**Density and mean nearest-neighbour distance of crystals of space group Pmc2_1**

I calculated the density and mean nearest-neighbour distance of 8 crystals of space group Pmc2_1 with MACE-MPA-0. The program used was MACE. The results are collected in the table. The mean atomic mass follows from the formula alone. No calculation was needed for it.

```
crystal  density (g/cm³)  mean atomic mass (u)  mean nearest-neighbour distance (Å)
VGaO4                4.5                 30.78                               1.8935
TaGaO4               6.9                 52.44                               1.9721
NbGaO4               4.9                 37.77                               1.9793
LuNbO4               7.5                 55.31                               2.0549
LiTeH                3.2                 45.18                               2.0643
ZrNbO4               5.9                 41.35                               2.1046
ZnCdSeS              4.8                 72.21                               2.4665
Cd2SeS               4.9                 83.96                               2.6072
```

The largest mean nearest-neighbour distance in the table belongs to Cd2SeS (2.6072 Å). The smallest mean nearest-neighbour distance belongs to VGaO4 (1.8935 Å). Crystals with a higher mean atomic mass tend to have a larger mean nearest-neighbour distance as well. This is a general trend and not a strict rule. The trend does not hold for TaGaO4 and ZrNbO4. TaGaO4 has a mean atomic mass of 52.44 u, while ZrNbO4 has 41.35 u. However, TaGaO4 has a mean nearest-neighbour distance of 1.9721 Å, which is smaller than the 2.1046 Å of ZrNbO4. One element changes down its group in the series VGaO4 1.8935 Å, NbGaO4 1.9793 Å, TaGaO4 1.9721 Å. The mean nearest-neighbour distance neither increases nor decreases all the way.